Calculations with G0W0@PBE in ABINIT gave the band gaps of 6 crystals of two elements, which are listed in the table. All structures were taken from prior relaxations with HSE06. Mean atomic masses were taken from the chemical formulas, not from the calculations.

| crystal | band gap (eV) | mean atomic mass (u) |
|---|---|---|
| WO3 (P4/nmm) | 1.585 | 57.96 |
| MgS (wurtzite) | 5.107 | 28.18 |
| MgS (rock salt) | 4.256 | 28.18 |
| MgS (zinc blende) | 5.088 | 28.18 |
| MgS (NiAs type) | 4.937 | 28.18 |
| Al2O3 (R-3c) | 8.790 | 20.39 |

Crystals with a higher mean atomic mass mostly had a smaller band gap. The band gap was largest for Al2O3, with 8.790 eV, and smallest for WO3, with 1.585 eV.